### Films with (100) faces: calculated mean nearest-neighbour distance and surface energy

The table lists the mean nearest-neighbour distance and surface energy of 11 films with (100) faces, calculated with SevenNet-0+D3(BJ) in SevenNet.

| crystal | crystal structure | film | mean nearest-neighbour distance (Å) | surface energy (J/m²) |
|---|---|---|---|---|
| BaIF(100) | P4/nmm | 4.6 Å | 2.88 | 0.30 |
| LaTaSi2O8(100) | I-4m2 | 10.3 Å | 1.73 | 0.66 |
| GaPO4(100) | I-4 | 4.9 Å | 1.59 | 0.92 |
| SnO2(100) | I4_1/amd | 4.0 Å | 2.02 | 0.96 |
| Mg6SiGe2(100) | Immm | 4.5 Å | 2.70 | 0.97 |
| TiO2(100) | P4_2/mnm | 9.3 Å | 1.85 | 1.00 |
| TiSiO4(100) | Cmmm | 9.4 Å | 1.79 | 1.17 |
| GeO2(100) | rutile | 11.1 Å | 1.87 | 1.17 |
| Sc3InN4(100) | I4/mmm | 9.0 Å | 2.20 | 1.51 |
| SiGeN2O(100) | P2_1 | 19.3 Å | 1.69 | 1.83 |
| Sc3Al2N5(100) | C2/m | 13.2 Å | 2.04 | 3.03 |

The largest mean nearest-neighbour distance in the set belongs to BaIF(100), at 2.88 Å, while GaPO4(100) has the smallest mean nearest-neighbour distance, at 1.59 Å. The mean nearest-neighbour distance and the surface energy show no clear relation in this set. The mean nearest-neighbour distance of SnO2(100) (2.02 Å) is close to that of Sc3Al2N5(100) (2.04 Å), whereas their surface energy differs clearly, 0.96 J/m² compared with 3.03 J/m².